Calculated elastic constant C11, elastic constant C12 and mean nearest-neighbour distance for crystals with the rock-salt structure

Listed below are 16 crystals with the rock-salt structure together with their elastic constant C11, elastic constant C12 and mean nearest-neighbour distance, as obtained from calculations with SevenNet-l3i5 in SevenNet.

\begin{tabular}{lrrr}
\hline
crystal & C11 (GPa) & C12 (GPa) & mean nearest-neighbour distance (Å) \\
\hline
NbC & 652.4 & 119.23 & 2.2527 \\
HfN & 487.9 & 145.31 & 2.2686 \\
NbAs & 399.4 & 29.13 & 2.6296 \\
ScN & 376.6 & 110.73 & 2.2553 \\
GaN & 272.3 & 177.76 & 2.1373 \\
InN & 252.4 & 104.19 & 2.3553 \\
ThS & 223.2 & 70.40 & 2.8598 \\
LuS & 196.1 & 49.92 & 2.6912 \\
YP & 180.8 & 50.72 & 2.8388 \\
ThTe & 179.6 & 10.21 & 3.1600 \\
GaP & 177.2 & 34.11 & 2.5514 \\
YAs & 161.5 & 33.10 & 2.9192 \\
InC & 126.6 & 124.35 & 2.4210 \\
MnS & 119.7 & 14.95 & 2.5600 \\
ZnS & 112.3 & 76.19 & 2.5589 \\
ZnSe & 105.5 & 52.47 & 2.6875 \\
\hline
\end{tabular}

The mean nearest-neighbour distance and the elastic constant C12 show a broad tendency to run in opposite directions. Crystals with a larger mean nearest-neighbour distance mostly have a lower elastic constant C12. Against this tendency, ThS has a larger mean nearest-neighbour distance than MnS (2.8598 Å and 2.5600 Å) but a higher elastic constant C12 (70.40 GPa and 14.95 GPa). The largest mean nearest-neighbour distance in the table belongs to ThTe (3.1600 Å), whereas the smallest mean nearest-neighbour distance is found for GaN (2.1373 Å).